For 13 point defects in crystals that contain sulfur, the following table gives the change in volume per atom and maximum gap near the Fermi level. All values were calculated with GFN1-xTB, using tblite.

| crystal | crystal structure | defect | change in volume (%) | max. gap near the Fermi level (eV) |
|---|---|---|---|---|
| WMo3Se4S4 | Cm | 16.7% V | -2.799 | 0.389 |
| WMoS4 | P-6m2 | 25% V | -2.350 | 0.442 |
| ZrSeS | Imma | Te-doped, cell of 24 atoms | 0.373 | 0.249 |
| WMo3S8 | Pmm2 | N-doped, cell of 24 atoms | -1.286 | 0.254 |
| WSeS | P-6m2 | Te-doped, cell of 24 atoms | 1.373 | 1.220 |
| WMoSe2S2 | R3m | Sb-doped, cell of 24 atoms | -1.544 | 0.288 |
| Mo2Se3S | Pmn2_1 | Cl-doped, cell of 24 atoms | 1.678 | 0.363 |
| WMo3Se5S3 | P3m1 | 6.67% As | -1.864 | 0.837 |
| WS2 | R3m | 8.33% V | -1.392 | 0.942 |
| WMoSeS3 | P3m1 | P-doped, cell of 24 atoms | -1.348 | 1.134 |
| W3MoSe4S4 | P-6m2 | As-doped, cell of 36 atoms | -1.844 | 1.094 |
| W2SeS3 | P3m1 | 8.33% P | -1.196 | 0.644 |
| Mo4TeSe4S3 | Cm | As-doped, cell of 24 atoms | -2.911 | 0.408 |

Knowing the change in volume per atom of a crystal in this table tells us little about its maximum gap near the Fermi level. No crystal in the table exceeds Cl-doped Mo2Se3S in change in volume per atom, which reaches 1.678 % there, and none falls below As-doped Mo4TeSe4S3, at -2.911 %. Among the crystals listed, 9 contain molybdenum. Their change in volume per atom averages -1.585 %, compared with -0.210 % for the others.